**Calculated band gaps for crystals of four elements**

Using GPAW and PBEsol, the band gaps were calculated for 10 crystals of four elements, as listed in the table below. Before these calculations, all structures had been relaxed with r2SCAN. The mean atomic mass needs no calculation, since the formula alone fixes it. Calculations of this kind do not show whether all of these crystals can actually be made, and some of them exist only on paper.

```
crystal             mean atomic mass (u)  band gap (eV)
NaTi2BiO6 (R3)                        42           2.68
Mg3Zn3Cd2S8 (Cmm2)                    47           2.04
GaInTeS2 (Imm2)                       75           1.67
Al4In2As3P3 (Cm)                      55           1.20
BeAl2SiAs4 (I-42m)                    49           1.10
MgCd2Te2Se (Cm)                       97           0.92
GaIn2SbP2 (Imm2)                      81           0.25
AlGaIn2As4 (Cm)                       78           0.19
Cs2AgSbI6 (P4/mmm)                   126           0.00
Zr2HfNbSi4 (Pm)                       71           0.00
```

Crystals with a larger band gap mostly have a lower mean atomic mass. It does not hold for MgCd2Te2Se and Zr2HfNbSi4. Here the crystal with the larger band gap, MgCd2Te2Se (0.92 eV against 0.00 eV), is also the one whose mean atomic mass is higher (97 u against 71 u). Likewise, GaInTeS2 does not follow the pattern relative to BeAl2SiAs4. Its band gap is larger (1.67 eV, compared with 1.10 eV for BeAl2SiAs4), and yet its mean atomic mass of 75 u is higher than the value of 49 u for BeAl2SiAs4.